Calculated maximum zone-centre phonon frequency without LO shift and density for crystals that contain silver

Below are the maximum zone-centre phonon frequency without LO shift and density for 10 crystals that contain silver. All values were calculated with LDA using VASP.

| crystal | structure | max. phonon at Γ, no LO shift (cm⁻¹) | density (g/cm³) |
|---|---|---|---|
| ScAgO2 | P3m1 | 715 | 5.3 |
| KAg2BN2 | I4/mmm | 1687 | 5.8 |
| InAgSe2 | P-4m2 | 208 | 6.0 |
| Li2AgSn | Heusler | 366 | 6.4 |
| Ag2S | Cmcm | 298 | 7.5 |
| InAgO | P4/mmm | 358 | 8.1 |
| InCdAg | Fmmm | 225 | 9.1 |
| LiAg7 | Fm-3m | 297 | 10.0 |
| NiAg5Sn2 | Pmm2 | 187 | 10.4 |
| Ag3Bi | Cu3Au type | 133 | 11.6 |

- Looking at the maximum zone-centre phonon frequency without LO shift column, the highest value belongs to KAg2BN2 (1687 cm⁻¹) and the lowest to Ag3Bi (133 cm⁻¹).
- A higher maximum zone-centre phonon frequency without LO shift mostly goes with a lower density in this table.
- Compare InAgO with InAgSe2. The maximum zone-centre phonon frequency without LO shift of InAgO is higher (358 cm⁻¹ against 208 cm⁻¹), while its density is higher (8.1 g/cm³ against 6.0 g/cm³).

Usually, calculations with LDA underestimate volumes slightly, and the densities end up slightly too high.